# Data set: maximum atomic spin moment and gap between filled and empty levels of point defects in crystals that contain nitrogen

For 6 point defects in crystals that contain nitrogen, we report the maximum atomic spin moment and gap between filled and empty levels as obtained from calculations with B3LYP, run in the unnamed plane-wave code. The geometries come from an earlier relaxation with PBEsol and were kept as they were for the present calculations.

| crystal | crystal structure | defect | max. spin moment of an atom (μB) | gap between filled and empty levels (eV) |
|---|---|---|---|---|
| Si2N2O | Cmc2_1 | Si vacancy, cell of 29 atoms | 0.60 | 1.838 |
| NiCN2 | Cmcm | Ni vacancy, cell of 31 atoms | 1.58 | 0.000 |
| GaAlN2 | P-4m2 | Zn-doped, cell of 32 atoms | 0.12 | 0.000 |
| ScInN2 | Cm | C-doped, cell of 36 atoms | 0.51 | 1.866 |
| ScAlN2 | P3m1 | N interstitial, cell of 37 atoms | 0.21 | 2.137 |
| Li2MnN2 | P-3m1 | O-doped, cell of 45 atoms | 2.67 | 0.051 |

In this table, the maximum atomic spin moment and the gap between filled and empty levels show no clear relation to each other.